## Crystals that contain indium and their minimum direct gaps

The following table gives the minimum direct gaps of 15 crystals that contain indium, as calculated with HSE06@PBE in GPAW. Before these calculations, the structures were relaxed with PBEsol. Unlike the other columns, the mean atomic mass was derived from the formula of each crystal rather than calculated.

\begin{tabular}{lrrr}
\hline
crystal & structure & mean atomic mass (u) & minimum direct gap (eV) \\
\hline
Al2GaInO6 & P-3m1 & 33 & 4.5 \\
AlGa2InO6 & R3 & 38 & 4.5 \\
LiInMoO4 & Cm & 40 & 3.5 \\
AlGaInN3 & Cmc2\_1 & 42 & 2.6 \\
In2BN3 & Cmc2\_1 & 47 & 2.3 \\
AlIn4BN6 & P3m1 & 48 & 1.1 \\
GaIn3O6 & R3 & 51 & 3.0 \\
Sr2In2O5 & Ima2 & 54 & 2.3 \\
AlGa2In2P5 & Cm & 55 & 2.2 \\
CsKInAgCl6 & P4\_2/mmc & 61 & 2.0 \\
In4SeS3 & Pm & 79 & 2.1 \\
In3SbS3 & R3c & 80 & 1.6 \\
Cs2In2Br3Cl3 & Fmm2 & 84 & 2.2 \\
In2CdSe4 & Aem2 & 94 & 1.5 \\
RbInTe2 & I4/mcm & 114 & 2.1 \\
\hline
\end{tabular}

The 5 crystals that contain oxygen had a mean minimum direct gap of 3.6 eV, against 2.0 eV for the others. A tendency was apparent for the mean atomic mass to be lower in crystals whose minimum direct gap was larger. An exception to this tendency was Cs2In2Br3Cl3: its minimum direct gap was larger than that of AlIn4BN6 (2.2 eV against 1.1 eV), yet its mean atomic mass was higher (84 u against 48 u).